Computed formation energy and density for a set of crystals that contain iodine

Calculated formation energy and density are given below for 15 crystals that contain iodine. All values were obtained with PBE using SIESTA.

```
crystal,structure,formation energy (eV/atom),density (g/cm³)
La2Al2I,P6_3/mmc,-0.8801,5.07
Ti2PI,P-6m2,-0.6882,5.45
BaSrAsI,R3m,-1.6871,4.47
CuAu3I4,R-3m,-0.0308,9.09
Cs2SnPbI6,P4/mmm,-1.2648,4.38
TlI,CsCl type,-0.8730,6.89
Sr2CuI2Cl4,I4/mmm,-1.6931,3.42
LuI2,fluorite,-1.1332,6.87
Hf2Si2PI,P4mm,-0.6504,7.86
Ba2AgIO6,Fm-3m,-1.3884,6.34
K2AlAuI6,P4/mmm,-0.9976,4.45
AgI,zinc blende,-0.3765,5.17
CuAg3I4,R-3m,-0.3235,6.79
Cs4TiSnI12,R-3m,-1.3764,4.46
Cs2SnPbI5Cl,Pmmm,-1.3032,4.25
```

In terms of density, CuAu3I4 comes top with 9.09 g/cm³ and Sr2CuI2Cl4 bottom with 3.42 g/cm³. As a rule, though not always, a higher formation energy comes with a higher density. Compare K2AlAuI6 and Ba2AgIO6: the formation energy is higher for K2AlAuI6 (-0.9976 eV/atom as opposed to -1.3884 eV/atom), yet the density of K2AlAuI6 is lower, at 4.45 g/cm³ against 6.34 g/cm³. Splitting the table, the 3 crystals that contain tin give a mean density of 4.36 g/cm³, while the others give 5.99 g/cm³.

Volumes from PBE tend to be a little larger than measured ones, which makes the densities slightly low.